## Calculated minimum optical phonon frequency and density for crystals that contain silicon

The table lists the minimum optical phonon frequency and density of 15 crystals that contain silicon, calculated with PBEsol in the unnamed plane-wave code.

```json
[
  {"crystal": "Co4SiGe3 (R3)", "min. optical phonon at Γ (cm⁻¹)": 155, "density (g/cm³)": 8.6},
  {"crystal": "Ta2NbSiC4 (P3m1)", "min. optical phonon at Γ (cm⁻¹)": 66, "density (g/cm³)": 8.5},
  {"crystal": "WMoSi4 (Cmmm)", "min. optical phonon at Γ (cm⁻¹)": 176, "density (g/cm³)": 8.1},
  {"crystal": "BaPtSi3 (I4mm)", "min. optical phonon at Γ (cm⁻¹)": 117, "density (g/cm³)": 7.2},
  {"crystal": "Zr2SiGe (Pmmm)", "min. optical phonon at Γ (cm⁻¹)": 90, "density (g/cm³)": 6.5},
  {"crystal": "Nb2V2Si4As3P (I4mm)", "min. optical phonon at Γ (cm⁻¹)": 117, "density (g/cm³)": 6.2},
  {"crystal": "ZrNiSi2 (Pmn2_1)", "min. optical phonon at Γ (cm⁻¹)": 105, "density (g/cm³)": 6.1},
  {"crystal": "Li2WSiO6 (P4/m)", "min. optical phonon at Γ (cm⁻¹)": -190, "density (g/cm³)": 5.7},
  {"crystal": "Co2PdRuSi8 (Pmmm)", "min. optical phonon at Γ (cm⁻¹)": 84, "density (g/cm³)": 5.5},
  {"crystal": "SiSnAs2 (I-42d)", "min. optical phonon at Γ (cm⁻¹)": 32, "density (g/cm³)": 5.3},
  {"crystal": "Si4GePbN8 (Pm)", "min. optical phonon at Γ (cm⁻¹)": 53, "density (g/cm³)": 5.1},
  {"crystal": "SiGe4 (I-4m2)", "min. optical phonon at Γ (cm⁻¹)": 63, "density (g/cm³)": 4.8},
  {"crystal": "WSiO5 (I4mm)", "min. optical phonon at Γ (cm⁻¹)": -197, "density (g/cm³)": 4.7},
  {"crystal": "Si7Ge (Amm2)", "min. optical phonon at Γ (cm⁻¹)": 85, "density (g/cm³)": 2.7},
  {"crystal": "Si5C (P-3m1)", "min. optical phonon at Γ (cm⁻¹)": 52, "density (g/cm³)": 2.6}
]
```

- Of all the crystals listed, Co4SiGe3 has the highest density (8.6 g/cm³) and Si5C the lowest (2.6 g/cm³).
- In most cases, a crystal with a higher density also has a higher minimum optical phonon frequency.
- Compare Li2WSiO6 with Si7Ge. The density of Li2WSiO6 is higher (5.7 g/cm³ against 2.7 g/cm³), while its minimum optical phonon frequency is lower (-190 cm⁻¹ against 85 cm⁻¹).

In the table above, a negative phonon frequency stands for an imaginary one, and an imaginary frequency means that the structure is not stable in this form.